### Sheets that contain antimony: energy above the bulk and band gap

This section reports calculated values of the energy above the bulk and band gap for 7 sheets that contain antimony. All calculations were carried out in SIESTA 5.4.2 at the vdW-DF-C09 level.

```
crystal            form  energy above the bulk (J/m²)  band gap (eV)
YBi2SbS6   single layer                         0.440           1.12
InSbSe3    single layer                         0.443           0.00
BiSbTe3    single layer                         0.463           0.92
NiSb2Te4   single layer                         0.560           0.00
Sb2Te2Se       2 layers                         0.499           0.39
ScSbTe2Se  single layer                         0.552           0.98
InSbTe2Se      2 layers                         0.461           0.16
```

No clear relation between band gap and energy above the bulk can be seen in this table.